**Surface energy and band gap of films that contain arsenic**

The table lists the surface energy and band gap of 11 films that contain arsenic, calculated with LDA in VASP.

\begin{tabular}{lrrrr}
\hline
crystal & crystal structure & film & surface energy (J/m²) & band gap (eV) \\
\hline
B6AsP2N3(10-10) & P31m & 4.3 Å & 0.661 & 0.000 \\
CuAsS(100) & Pnma & 22.3 Å & 0.614 & 0.000 \\
CrCoAs(100) & P4/nmm & 3.5 Å & 1.989 & 0.000 \\
AlIn3As4(010) & Cm & 6.3 Å & 0.726 & 0.290 \\
AlIn2Sb2As(010) & Imm2 & 19.8 Å & 0.544 & 0.350 \\
Al3GaSbAs3(010) & Cm & 8.1 Å & 0.794 & 0.869 \\
Al2Ga2InAs5(11-20) & R3m & 8.1 Å & 0.757 & 0.965 \\
Ga2In2As3P(11-20) & R3m & 8.2 Å & 0.643 & 1.039 \\
In5SbAs2P2(100) & I-4m2 & 4.3 Å & 0.551 & 1.044 \\
GaAlAs2(010) & Cm & 17.9 Å & 0.773 & 1.138 \\
Al2AsP(11-20) & P3m1 & 9.8 Å & 0.887 & 1.625 \\
\hline
\end{tabular}

The surface energy ranges from 0.544 J/m² for AlIn2Sb2As(010) to 1.989 J/m² for CrCoAs(100). The surface energy and the band gap appear to be unrelated for the crystals listed here. AlIn2Sb2As(010) and In5SbAs2P2(100) have nearly the same surface energy (0.544 J/m² and 0.551 J/m²), but clearly different values of the band gap (0.350 eV and 1.044 eV).